**Table of ionisation energy, band gap and electron affinity for films with (010) faces**

What follows is a table of ionisation energy, band gap and electron affinity for 12 films with (010) faces, computed with PBEsol in CP2K. The structures were not relaxed with the same method. That step had been done with r2SCAN beforehand.

```
crystal           crystal structure    film  ionisation energy (eV)  band gap (eV)  electron affinity (eV)
KClO3(010)                   P2_1/m   8.4 Å                     6.6           5.07                    1.52
RbK2Cl3(010)                   Immm   6.4 Å                     6.1           4.87                    1.25
ZrHfO4(010)                      Pc   5.2 Å                     7.3           3.99                    3.29
AlGa2InP4(010)                   Cm   7.8 Å                     5.7           1.71                    3.97
NbVO5(010)                       Cm   9.3 Å                     6.8           1.56                    5.26
CuAgS(010)                     Pnma   7.9 Å                     5.5           1.55                    3.94
Al2In3As3P2(010)                 Cm   8.3 Å                     5.2           1.29                    3.93
TaVO5(010)                   P2_1/m   9.3 Å                     6.4           1.08                    5.30
Sr3P4(010)                     Fdd2  12.9 Å                     3.3           0.91                    2.40
Na3In2CoO6(010)                C2/m   9.4 Å                     3.7           0.49                    3.26
HgP4(010)                    P2_1/c   7.8 Å                     5.0           0.38                    4.61
YCN(010)                       C2/m   5.6 Å                     2.6           0.27                    2.34
```

On the whole, the band gap goes up with the ionisation energy: where the ionisation energy is higher, the band gap is mostly larger too. Compare NbVO5(010) with RbK2Cl3(010): the ionisation energy is 6.8 eV for NbVO5(010) and 6.1 eV for RbK2Cl3(010), so NbVO5(010) has the higher ionisation energy. Even so, its band gap of 1.56 eV is smaller than the 4.87 eV of RbK2Cl3(010). The band gap is largest for KClO3(010) (5.07 eV) and smallest for YCN(010) (0.27 eV).